## Calculated outward shift of the neighbours, maximum shift of a host atom and defect formation energy for point defects in crystals that contain silicon

For 17 point defects in crystals that contain silicon, the table gives the outward shift of the neighbours, maximum shift of a host atom and defect formation energy as calculated in VASP at the PBEsol level.

```
crystal     crystal structure                                                                         defect  mean outward shift of neighbours (Å)  max. shift of a host atom (Å)  defect formation energy (eV)
WMoSi2Ge2                C2/m                                             W-on-Mo antisite, cell of 36 atoms                                  0.00                           0.00                           0.5
SrAlSi                  P-6m2                                            Al-on-Si antisite, cell of 24 atoms                                  0.03                           0.03                           0.7
Si13Ge                     Cm                             Ge-on-Si antisite (site 1 of 13), cell of 42 atoms                                  0.04                           0.04                           0.0
FeCo2Si               Heusler                                            Si-on-Fe antisite, cell of 32 atoms                                 -0.05                           0.05                          -0.6
Pt2Si3               P6_3/mmc                                     Si vacancy (6-fold site), cell of 29 atoms                                  0.06                           0.06                           1.2
ZrCuSiAs               P4/nmm                                                   Zr vacancy, cell of 31 atoms                                 -0.07                           0.09                           4.2
TaNiSi           half-Heusler                                                   Si vacancy, cell of 23 atoms                                  0.08                           0.12                           2.2
ZrPtSi2                Pmn2_1                                                   Pt vacancy, cell of 31 atoms                                 -0.04                           0.12                           2.2
CoNi2Si6                 Immm                                                   Ni vacancy, cell of 35 atoms                                 -0.11                           0.13                           2.6
Be2SiGeAs4                I-4                              Si-on-Be antisite (site 2 of 2), cell of 40 atoms                                  0.13                           0.13                           2.2
PtIrSi2                Pmc2_1                                                   Ir vacancy, cell of 31 atoms                                 -0.05                           0.13                           2.5
NiSi3P4                  Fmm2  Si-on-Ni antisite, +0.75% biaxial strain in the (110) plane, cell of 32 atoms                                  0.12                           0.18                           3.6
Si2GeO6                    C2                                            Ge-on-Si antisite, cell of 36 atoms                                  0.11                           0.18                           3.6
Pd6Si2Ge                P-62m                                     Pd vacancy (4-fold site), cell of 26 atoms                                 -0.09                           0.30                           1.4
MgZnSiO4           I2_12_12_1                                                   Zn vacancy, cell of 27 atoms                                  0.17                           0.37                           6.6
Si4SnC                   Imm2                                             Si-on-C antisite, cell of 30 atoms                                  0.34                           0.39                          -1.5
Si3C                    P-4m2                                    Si vacancy (next to 4 Si), cell of 31 atoms                                 -0.25                           0.43                          -1.0
```

Of all entries, the Si-on-C antisite in Si4SnC has the largest outward shift of the neighbours (0.34 Å) and the Si vacancy in Si3C the smallest outward shift of the neighbours (-0.25 Å). No clear trend links the outward shift of the neighbours to the maximum shift of a host atom across these crystals. Only neutral defects are considered. Their energies assume that atoms are exchanged with the pure elements.